For 14 crystals that contain cobalt, Fermi velocity, maximum atomic spin moment and density of states near the Fermi level were computed using PW91 in FLEUR, and the results are collected below. Structures used here were first relaxed at the PBE level. Mean atomic mass follows from the chemical formula alone and is given for comparison.

| crystal | mean Fermi velocity (×10⁵ m/s) | mean atomic mass (u) | max. spin moment of an atom (μB) | DOS within 0.2 eV of the Fermi level (states/eV per atom) |
|---|---|---|---|---|
| Co2Rh (CdI2 type) | 3.14 | 73.6 | 1.84 | 1.263 |
| CoO (P4_2/mmc) | 1.51 | 37.5 | 0.38 | 1.183 |
| Co3Pd (R-3m) | 2.86 | 70.8 | 1.82 | 1.162 |
| FeCo (R-3m) | 2.87 | 57.4 | 2.51 | 1.105 |
| FeCo3 (P4/mmm) | 3.10 | 58.2 | 2.60 | 1.069 |
| CoPd (WC type) | 3.26 | 82.7 | 1.96 | 1.059 |
| FeCo3 (Cu3Au type) | 3.10 | 58.2 | 2.62 | 1.025 |
| CoCu (WC type) | 3.30 | 61.2 | 1.69 | 0.974 |
| FeCo (Cmmm) | 3.77 | 57.4 | 2.62 | 0.848 |
| InCo2Cu (P3m1) | 2.90 | 74.1 | 1.84 | 0.837 |
| Co2Ag (CdI2 type) | 4.20 | 75.2 | 1.76 | 0.679 |
| Fe2Co (Fmmm) | 3.85 | 56.9 | 2.56 | 0.678 |
| Co2CuAg (P3m1) | 4.57 | 72.3 | 1.75 | 0.579 |
| Al2CoCu (P4/mmm) | 5.47 | 44.1 | 0.47 | 0.391 |

Between Al2CoCu (0.391 states/eV per atom) and Co2Rh (1.263 states/eV per atom) lies the whole spread of density of states near the Fermi level in this table. Broadly, where the Fermi velocity is higher, the density of states near the Fermi level is lower. Compare CoPd with InCo2Cu. The Fermi velocity of CoPd is 3.26 ×10⁵ m/s, that of InCo2Cu 2.90 ×10⁵ m/s, and yet the density of states near the Fermi level of CoPd (1.059 states/eV per atom) is higher than that of InCo2Cu (0.837 states/eV per atom). The 4 crystals that contain copper have a mean density of states near the Fermi level of 0.695 states/eV per atom. The others average 1.007 states/eV per atom.